Crystals that contain scandium: calculated effective hole mass and band gap

For 9 crystals that contain scandium, the effective hole mass and band gap listed in the table are results of calculations carried out with SIESTA at the PBE level. The mean atomic mass given in the table is not a calculated result but follows directly from the chemical formula.

```
crystal      structure  hole mass (mₑ)  mean atomic mass (u)  band gap (eV)
ScInSi2O7         C2/c             2.7                 29.81           3.23
ScAl2GaSiO8         Cm             2.6                 24.98           3.67
ScB3N4              Cm             1.7                 16.68           0.83
LuMgScO4          I4mm             1.2                 44.03           2.60
Sc2PbS4           Pnma             0.7                 60.76           1.61
Sc4InB2N7           Cm             0.6                 29.59           0.89
Sc6AlInN8           Pm             0.6                 32.72           0.61
Y2ScInN4           R3m             0.4                 49.20           0.85
YSc2InN4          Cmme             0.3                 43.71           0.75
```

The band gap spans the range from 0.61 eV for Sc6AlInN8 to 3.67 eV for ScAl2GaSiO8. On the whole, the band gap and the effective hole mass rise together: where the band gap is larger, the effective hole mass is usually larger too.

One departure from the trend concerns Sc2PbS4 and ScB3N4. Although the band gap of Sc2PbS4 is larger, at 1.61 eV compared with 0.83 eV, its effective hole mass is smaller, 0.7 mₑ against 1.7 mₑ. Averaged over the 3 crystals that contain oxygen, the band gap is 3.17 eV, while the other crystals average 0.92 eV.